**Calculated band gaps for crystals of space group R-3m that contain oxygen**

The band gaps shown here were obtained from rSCAN calculations in VASP for 13 crystals of space group R-3m that contain oxygen. The atomic positions and cell shapes came from an earlier relaxation with PBEsol. The mean atomic mass followed from the formula and was therefore not one of the calculated results.

| crystal | mean atomic mass (u) | band gap (eV) |
|---|---|---|
| YZnPO | 50 | 1.60 |
| NbBiO2 | 83 | 0.00 |
| Zr3NbO8 | 41 | 0.00 |
| AlCuO2 | 31 | 2.27 |
| MgZnO2 | 30 | 3.34 |
| Nb2CO | 53 | 0.00 |
| CsTe2O6 | 54 | 0.56 |
| NiO | 37 | 2.23 |
| NaInO2 | 42 | 2.65 |
| NaCrO2 | 27 | 2.41 |
| NaRhO2 | 39 | 1.66 |
| LiRhO2 | 35 | 1.84 |
| AlHgO2 | 65 | 0.00 |

For the 3 crystals that contain niobium, the mean band gap came to 0.00 eV, compared with 1.86 eV for all the others. I found that a larger band gap usually went together with a lower mean atomic mass.

An exception to this was NaInO2: its band gap (2.65 eV) was larger than that of LiRhO2 (1.84 eV), but its mean atomic mass (42 u) was higher than that of LiRhO2 (35 u). CsTe2O6 and Zr3NbO8 likewise went against the tendency. In our results CsTe2O6 showed the larger band gap (0.56 eV versus 0.00 eV) together with a higher mean atomic mass (54 u versus 41 u).